**Table of Young's modulus and transverse speed of sound: crystals that contain indium**

For 8 crystals that contain indium, the Young's modulus and transverse speed of sound below were computed with PET-MAD-S 1.6+D3(BJ) using UPET 0.3.1. Unlike the other columns, the mean atomic mass is fixed by the formula.

<table>
<tr><th>crystal</th><th>structure</th><th>mean atomic mass (u)</th><th>Young's modulus (GPa)</th><th>transverse speed of sound (km/s)</th></tr>
<tr><td>Al2Ga2InN5</td><td>Cm</td><td>38</td><td>266.8</td><td>4.4</td></tr>
<tr><td>ScInN2</td><td>C2/m</td><td>47</td><td>310.5</td><td>4.4</td></tr>
<tr><td>Y2ScInN4</td><td>I-4m2</td><td>49</td><td>287.5</td><td>4.4</td></tr>
<tr><td>GaInAs2</td><td>Amm2</td><td>84</td><td>82.8</td><td>2.4</td></tr>
<tr><td>Ga6In6Sb9As2P</td><td>P1</td><td>99</td><td>68.2</td><td>2.2</td></tr>
<tr><td>In4SbAs3</td><td>P-43m</td><td>101</td><td>59.1</td><td>2.0</td></tr>
<tr><td>InAgTeSe</td><td>I2_12_12_1</td><td>107</td><td>34.6</td><td>1.5</td></tr>
<tr><td>GaInAg2Te4</td><td>I-4</td><td>114</td><td>36.6</td><td>1.5</td></tr>
</table>

The Young's modulus ranges from 34.6 GPa for InAgTeSe to 310.5 GPa for ScInN2. Where the transverse speed of sound is higher, the Young's modulus tends to be higher too.